### Crystals of the CsCl type compared by Young's modulus, elastic constant C12, elastic constant C11 and density of states near the Fermi level

The table below gathers 9 crystals of the CsCl type and gives their Young's modulus, elastic constant C12, elastic constant C11 and density of states near the Fermi level, all calculated with AM05 in VASP 6.6.1.

| crystal | Young's modulus (GPa) | C12 (GPa) | C11 (GPa) | DOS within 0.2 eV of the Fermi level (states/eV per atom) |
|---|---|---|---|---|
| OsSi | 393.80 | 168 | 641.57 | 0.12 |
| HfOs | 325.93 | 146 | 442.75 | 0.18 |
| TiOs | 368.01 | 159 | 501.37 | 0.21 |
| ZrOs | 279.10 | 146 | 392.63 | 0.24 |
| TiRu | 305.48 | 124 | 453.03 | 0.25 |
| ZrRu | 228.21 | 118 | 359.67 | 0.30 |
| WMo | 376.19 | 192 | 530.49 | 0.54 |
| FeCo | 262.57 | 179 | 294.37 | 0.75 |
| ScRu | 153.03 | 106 | 253.28 | 0.91 |

In most cases, the crystals with the higher Young's modulus turn out to be the ones with the lower density of states near the Fermi level. WMo and ZrOs go against the tendency: WMo has the higher Young's modulus of the two (376.19 GPa against 279.10 GPa), while its density of states near the Fermi level is higher (0.54 states/eV per atom against 0.24 states/eV per atom). Averaged over the 4 crystals that contain osmium, the density of states near the Fermi level comes to 0.19 states/eV per atom. The remaining crystals average 0.55 states/eV per atom. OsSi has the lowest density of states near the Fermi level in the table (0.12 states/eV per atom), and ScRu the highest (0.91 states/eV per atom). In the series TiOs 0.21 states/eV per atom, ZrOs 0.24 states/eV per atom, HfOs 0.18 states/eV per atom, one element moves down its group, but the density of states near the Fermi level does not follow a single direction.